Here are 18 crystals of space group R32 that contain oxygen, each with its formation energy and density as calculated with r2SCAN in VASP 6.6.1.

| crystal | formation energy (eV/atom) | density (g/cm³) |
|---|---|---|
| LaScAl2O6 | -3.5503 | 5.405 |
| LuAlO3 | -3.4456 | 7.535 |
| SrTiAl2O6 | -3.1214 | 4.707 |
| BaAl2B2O7 | -3.1072 | 3.022 |
| Sc2ZrPbO6 | -3.1037 | 6.232 |
| CsBe2BO3F2 | -3.0686 | 3.355 |
| LaAl2BiO6 | -2.9882 | 7.638 |
| NaLi3Ta4O12 | -2.9460 | 7.297 |
| HfAl2PbO6 | -2.8428 | 8.555 |
| CaAl2SnO6 | -2.7847 | 5.135 |
| KBe2BCl2O3 | -2.5715 | 2.102 |
| SrAl2PbO6 | -2.5691 | 6.923 |
| KBe2BBr2O3 | -2.4693 | 2.841 |
| ZnSiO3 | -2.2946 | 5.297 |
| CdSiO3 | -2.0301 | 6.123 |
| Mg3Zn3SeO5 | -1.9074 | 4.544 |
| ZnSnO3 | -1.7453 | 6.742 |
| HgSiO3 | -1.5657 | 8.598 |

The density is highest for HgSiO3 (8.598 g/cm³) and lowest for KBe2BCl2O3 (2.102 g/cm³). The formation energy does not follow the density in any clear way. The 4 crystals that contain boron have a mean density of 2.830 g/cm³, the rest one of 6.481 g/cm³. Here is a series in which a single element moves down its group: ZnSiO3 5.297 g/cm³, CdSiO3 6.123 g/cm³, HgSiO3 8.598 g/cm³. The density goes up at every step. Sc2ZrPbO6 and CdSiO3 have nearly the same density (6.232 g/cm³ and 6.123 g/cm³) but clearly different formation energy (-3.1037 eV/atom and -2.0301 eV/atom).